**Table of maximum zone-centre phonon frequency without LO shift, minimum optical phonon frequency and minimum direct gap for crystals that contain niobium**

Calculated maximum zone-centre phonon frequency without LO shift, minimum optical phonon frequency and minimum direct gap of 6 crystals that contain niobium. Method PBE, program CP2K 2026.2.

```
crystal	structure	max. phonon at Γ, no LO shift (cm⁻¹)	min. optical phonon at Γ (cm⁻¹)	minimum direct gap (eV)
LuNbSi2O8	I-4m2	1021.8	115.6	2.68
K3Ta2NbO9	P4/mmm	810.8	-204.4	2.15
LaNbO4	I4_1/a	787.1	92.6	4.14
NbAlO4	P-4m2	717.2	68.8	2.11
RbNbN2	R-3m	615.2	-207.9	1.24
TaNb3N4	Pmm2	587.7	170.8	0.63
```

Where minimum direct gap is larger, maximum zone-centre phonon frequency without LO shift is mostly higher as well. LaNbO4 and LuNbSi2O8 go against this. LaNbO4 has the larger minimum direct gap (4.14 eV against 2.68 eV) but a lower maximum zone-centre phonon frequency without LO shift (787.1 cm⁻¹ against 1021.8 cm⁻¹). LaNbO4 has the largest minimum direct gap (4.14 eV), and TaNb3N4 has the smallest minimum direct gap (0.63 eV). The phonon frequencies include negative values. These mark imaginary modes, so the structure is not stable in this form.